# Calculated density of states near the Fermi level, distance to the site's neighbours and substitution energy for point defects in crystals that contain niobium

Using VASP and r2SCAN, we determined the density of states near the Fermi level, distance to the site's neighbours and substitution energy of 14 point defects in crystals that contain niobium. The table summarizes these results.

| crystal | crystal structure | defect | DOS within 0.4 eV of the Fermi level (states/eV per atom) | mean distance to neighbours (Å) | substitution energy (eV) |
|---|---|---|---|---|---|
| Nb | bcc | Pt-doped, cell of 32 atoms | 1.2 | 2.85 | -1.9 |
| Nb2C | Pnma | N-doped, cell of 24 atoms | 0.3 | 2.19 | -1.4 |
| NbW2 | cubic Laves | Hf-doped, cell of 24 atoms | 0.8 | 3.14 | -1.0 |
| Ta3Nb | Fm-3m | W-doped, cell of 32 atoms | 1.2 | 2.81 | -0.2 |
| Ti7Nb3Si6 | P-62m | Sc-doped, cell of 32 atoms | 0.7 | 3.05 | -0.1 |
| NbMoAs2 | P-3m1 | Ge-doped, cell of 32 atoms | 0.5 | 2.62 | 0.5 |
| TiNbAl2Ru4 | P4/mmm | Ga-doped, cell of 32 atoms | 0.6 | 2.65 | 0.6 |
| NbAl3 | I4/mmm | Ge-doped, cell of 36 atoms | 0.2 | 2.83 | 0.7 |
| TaNb5C6 | R32 | S-doped, cell of 24 atoms | 0.5 | 2.35 | 0.9 |
| Nb6AlGa | Pm-3 | Pb-doped, cell of 32 atoms | 1.2 | 2.99 | 1.1 |
| NbSi3C4 | P3m1 | Ga-doped, cell of 32 atoms | 0.1 | 2.02 | 1.2 |
| TaNb2CN2 | P3m1 | W-doped, cell of 24 atoms | 0.3 | 2.19 | 1.2 |
| NbN | NiAs type | Cd-doped, cell of 36 atoms | 0.3 | 2.33 | 4.8 |
| Zr3NbC4 | R-3m | Sn-doped, cell of 32 atoms | 0.2 | 2.34 | 5.4 |

In general, a larger distance to the site's neighbours went together with a higher density of states near the Fermi level, although not in every case. One deviation concerned Ge-doped NbAl3 and S-doped TaNb5C6. Although Ge-doped NbAl3 had the larger distance to the site's neighbours, with 2.83 Å against 2.35 Å, its density of states near the Fermi level (0.2 states/eV per atom) was lower than that of S-doped TaNb5C6 (0.5 states/eV per atom). A second deviation was observed for Sc-doped Ti7Nb3Si6, whose distance to the site's neighbours of 3.05 Å exceeded the 2.81 Å of W-doped Ta3Nb, and whose density of states near the Fermi level of 0.7 states/eV per atom was nonetheless lower than that of W-doped Ta3Nb (1.2 states/eV per atom).

The defects considered carried no charge, and their energies were given relative to the pure elements with which atoms were exchanged.